## Gap between filled and empty levels and maximum atomic spin moment for germanium vacancies in crystals that contain oxygen, as calculated

The table below lists the gap between filled and empty levels and maximum atomic spin moment of 6 germanium vacancies in crystals that contain oxygen, all calculated with PBE in VASP. The atomic positions and cell shapes come from an earlier relaxation with PBEsol.

| crystal | crystal structure | defect | gap between filled and empty levels (eV) | max. spin moment of an atom (μB) |
|---|---|---|---|---|
| GeO2 | P3_121 | Ge vacancy, cell of 26 atoms | 0.5 | 0.83 |
| Si2GeO6 | C2 | Ge vacancy, cell of 35 atoms | 0.3 | 0.74 |
| ScNbGe2O8 | I-4 | Ge vacancy (site 1 of 2), cell of 23 atoms | 0.1 | 0.57 |
| Mg2SiGeO6 | R3 | Ge vacancy, cell of 39 atoms | 0.0 | 0.47 |
| Ge3SnO8 | Cmmm | Ge vacancy (site 1 of 2), cell of 23 atoms | 0.0 | 0.48 |
| GeSnO4 | Cmmm | Ge vacancy, cell of 23 atoms | 0.0 | 0.47 |

In most of the table, the gap between filled and empty levels grows with the maximum atomic spin moment, so that a larger maximum atomic spin moment tends to come with a larger gap between filled and empty levels.